**Results for crystals with the half-Heusler structure: lattice parameter a and longitudinal speed of sound**

We calculated lattice parameter a and longitudinal speed of sound for 10 crystals with the half-Heusler structure. The method was SevenNet-l3i5 and the program was SevenNet. The results are collected in the table below. Unlike the other columns, the mean atomic mass was not computed. It is simply read off from the formula.

| crystal | mean atomic mass (u) | a (Å) | longitudinal speed of sound (km/s) |
|---|---|---|---|
| AlInAu | 112.9 | 6.397 | 3.3 |
| ZnAlAu | 96.4 | 6.095 | 3.4 |
| MgPtSb | 113.7 | 6.358 | 3.8 |
| ScPtSb | 120.6 | 6.394 | 4.0 |
| VFeSb | 76.2 | 5.787 | 5.6 |
| VNiAs | 61.5 | 5.643 | 4.6 |
| AlGaCo | 51.9 | 5.669 | 5.0 |
| PdPtSi | 109.9 | 5.731 | 4.7 |
| TiNiGe | 59.7 | 5.626 | 6.0 |
| VRuSi | 60.0 | 5.687 | 6.4 |

For most crystals here, the longitudinal speed of sound and the lattice parameter a change in opposite directions. A higher longitudinal speed of sound usually comes with a smaller lattice parameter a. Not every pair fits. Compare VFeSb (longitudinal speed of sound 5.6 km/s, lattice parameter a 5.787 Å) with VNiAs (longitudinal speed of sound 4.6 km/s, lattice parameter a 5.643 Å). The longitudinal speed of sound is higher for VFeSb, and yet the lattice parameter a is larger. Averaged over the 3 crystals that contain vanadium, the longitudinal speed of sound is 5.5 km/s. Averaged over all other crystals, it is 4.3 km/s. The longitudinal speed of sound is highest for VRuSi (6.4 km/s) and lowest for AlInAu (3.3 km/s).